**Single layers: calculated ionisation energy, electron affinity and band gap**

In this example we consider 13 single layers. For each of them the ionisation energy, electron affinity and band gap were calculated at the PBEsol+SOC level using VASP, and the results are collected in the following table. It should be mentioned that the crystal structures were taken from an earlier relaxation with PBEsol.

<table>
<tr><th>crystal</th><th>ionisation energy (eV)</th><th>electron affinity (eV)</th><th>band gap (eV)</th></tr>
<tr><td>AuBr</td><td>5.788</td><td>5.5</td><td>0.331</td></tr>
<tr><td>SnSeS</td><td>6.137</td><td>5.3</td><td>0.822</td></tr>
<tr><td>LiBr</td><td>7.224</td><td>2.0</td><td>5.218</td></tr>
<tr><td>HfSeS</td><td>5.614</td><td>5.2</td><td>0.399</td></tr>
<tr><td>WTe2</td><td>4.483</td><td>3.6</td><td>0.900</td></tr>
<tr><td>AgBr</td><td>6.213</td><td>4.6</td><td>1.645</td></tr>
<tr><td>WS2</td><td>5.497</td><td>3.8</td><td>1.657</td></tr>
<tr><td>HfSnS4</td><td>6.469</td><td>6.2</td><td>0.221</td></tr>
<tr><td>W3Te2S4</td><td>4.837</td><td>3.6</td><td>1.265</td></tr>
<tr><td>Al2SeS</td><td>6.054</td><td>4.1</td><td>1.979</td></tr>
<tr><td>CuBr</td><td>5.201</td><td>3.6</td><td>1.560</td></tr>
<tr><td>CrCl3</td><td>6.476</td><td>4.7</td><td>1.759</td></tr>
<tr><td>PbBi2Te4</td><td>5.286</td><td>4.9</td><td>0.362</td></tr>
</table>

Of the crystals in the table, LiBr has the largest band gap, 5.218 eV, and HfSnS4 has the smallest, 0.221 eV. In most cases, a crystal whose electron affinity is larger has a band gap that is smaller. The tendency does not hold for every pair. Compare CrCl3 and WTe2: CrCl3 has the larger electron affinity (4.7 eV against 3.6 eV), while its band gap is larger (1.759 eV against 0.900 eV). If we separate the 4 crystals that contain bromine from the rest, we find an average band gap of 2.188 eV for this group and 1.040 eV for the remaining crystals.